## Poisson's ratio, density, bulk modulus and mean nearest-neighbour distance across crystals of two elements

So we have 8 crystals of two elements. For each, the table shows the Poisson's ratio, density, bulk modulus and mean nearest-neighbour distance, calculated with rVV10. The code was the unnamed code.

| crystal | structure | Poisson's ratio | density (g/cm³) | bulk modulus (GPa) | mean nearest-neighbour distance (Å) |
|---|---|---|---|---|---|
| CO2 | Cmce | 0.297 | 1.742 | 10 | 1.172 |
| Se2C | rutile | 0.380 | 3.160 | 8 | 1.713 |
| GaS | R3m | 0.254 | 3.782 | 36 | 2.371 |
| Nb2O5 | C2/m | 0.349 | 4.375 | 152 | 1.876 |
| GeSe | rock salt | 0.203 | 5.333 | 57 | 2.869 |
| SnO | Pnma | 0.263 | 5.648 | 20 | 2.163 |
| WSe3 | Cmcm | 0.257 | 6.771 | 34 | 2.418 |
| PbSe | C2/m | 0.283 | 7.313 | 26 | 2.865 |

The Poisson's ratio and the mean nearest-neighbour distance mostly pull in opposite directions. The crystals with the higher Poisson's ratio tend to have the smaller mean nearest-neighbour distance. But look at PbSe and GaS. PbSe has the higher Poisson's ratio, 0.283 against 0.254. Yet its mean nearest-neighbour distance is larger: 2.865 Å against 2.371 Å. Which crystal has the highest Poisson's ratio? That's Se2C, at 0.380. The lowest belongs to GeSe, at 0.203.